We computed the formation energy and longitudinal speed of sound of 8 crystals that contain selenium with MACE-MPA-0 in MACE. The values are listed below.

| crystal | formation energy (eV/atom) | longitudinal speed of sound (km/s) |
|---|---|---|
| Fe2GeSeS2 (Pc) | -0.360 | 6.1 |
| Ge4Te3Se (P4/mmm) | -0.112 | 3.9 |
| MgZn2HgSe4 (Pmm2) | -0.714 | 3.7 |
| K4SeS4 (P-43m) | -0.676 | 3.6 |
| PdPt3Te5Se3 (R3) | -0.298 | 3.4 |
| CsAlSe2 (Fd-3m) | -0.844 | 3.2 |
| Sb4Te3Se3 (C2/m) | -0.202 | 2.5 |
| Tl3AsSe2S (Cm) | -0.324 | 1.5 |

In this table, the longitudinal speed of sound and the formation energy show no clear relation to each other. The longitudinal speed of sound ranges from 1.5 km/s for Tl3AsSe2S to 6.1 km/s for Fe2GeSeS2.